Calculated values of ionisation energy, electron affinity and minimum direct gap are given below for 9 films that contain indium. All calculations were performed with LDA in CP2K. The geometries used here were obtained from an earlier relaxation with PBEsol.

\begin{tabular}{lrrrrr}
\hline
crystal & crystal structure & film & ionisation energy (eV) & electron affinity (eV) & minimum direct gap (eV) \\
\hline
In2S3(0001) & R-3c & 11.7 Å & 6.9 & 6.184 & 0.8 \\
Al2In2As3P(010) & Cm & 6.2 Å & 5.3 & 4.934 & 0.4 \\
GaInSe2(100) & Pmn2\_1 & 4.0 Å & 5.5 & 4.657 & 1.1 \\
Cs2InAgF6(110) & Fm-3m & 12.7 Å & 6.3 & 4.441 & 1.9 \\
Al3InN4(11-20) & P3m1 & 4.8 Å & 5.5 & 4.394 & 1.1 \\
In3AsP2(11-20) & P3m1 & 10.5 Å & 5.2 & 4.335 & 0.9 \\
GaIn2As3(100) & I-4m2 & 8.4 Å & 4.9 & 4.154 & 0.8 \\
Al2Ga2InSb5(11-20) & R3m & 4.4 Å & 5.1 & 3.936 & 1.4 \\
AlIn2Sb2P(010) & Cm & 4.4 Å & 5.3 & 3.825 & 1.5 \\
\hline
\end{tabular}

In general, the electron affinity is larger where the ionisation energy is higher. An exception is seen for Cs2InAgF6(110) and Al2In2As3P(010): Cs2InAgF6(110) has the higher ionisation energy of the two (6.3 eV against 5.3 eV), yet its electron affinity is smaller (4.441 eV against 4.934 eV). At the top of the range in ionisation energy stands In2S3(0001) with 6.9 eV. At the bottom stands GaIn2As3(100) with 4.9 eV.